**Mean nearest-neighbour distance and surface energy of films that contain mercury**

The table lists the mean nearest-neighbour distance and surface energy of 8 films that contain mercury, calculated with MACE-MPA-0+D3(BJ) in MACE.

| crystal | crystal structure | film | mean nearest-neighbour distance (Å) | surface energy (J/m²) |
|---|---|---|---|---|
| HgTe(100) | zinc blende | 11.5 Å | 2.800 | 0.265 |
| ZnHg4Te5(100) | I-4m2 | 9.3 Å | 2.744 | 0.277 |
| Cd4HgTe5(100) | Imm2 | 4.7 Å | 2.780 | 0.291 |
| HgS(110) | zinc blende | 22.9 Å | 2.536 | 0.347 |
| HgCdSe2(11-20) | P3m1 | 6.6 Å | 2.629 | 0.359 |
| ZnHg2SeS2(11-20) | P3m1 | 6.2 Å | 2.451 | 0.362 |
| Hg5SeS4(100) | I-4m2 | 6.3 Å | 2.539 | 0.368 |
| BaHgO2(11-20) | R-3m | 6.3 Å | 2.143 | 0.572 |

BaHgO2(11-20) has the highest surface energy in the table, 0.572 J/m², and HgTe(100) the lowest surface energy, 0.265 J/m². In most cases, a crystal with a higher surface energy has a smaller mean nearest-neighbour distance. Not all crystals follow this. Cd4HgTe5(100) has a higher surface energy than ZnHg4Te5(100) (0.291 J/m² against 0.277 J/m²) but a larger mean nearest-neighbour distance (2.780 Å against 2.744 Å). Of the crystals, 3 contain tellurium. Their mean surface energy is 0.278 J/m², against 0.402 J/m² for the others.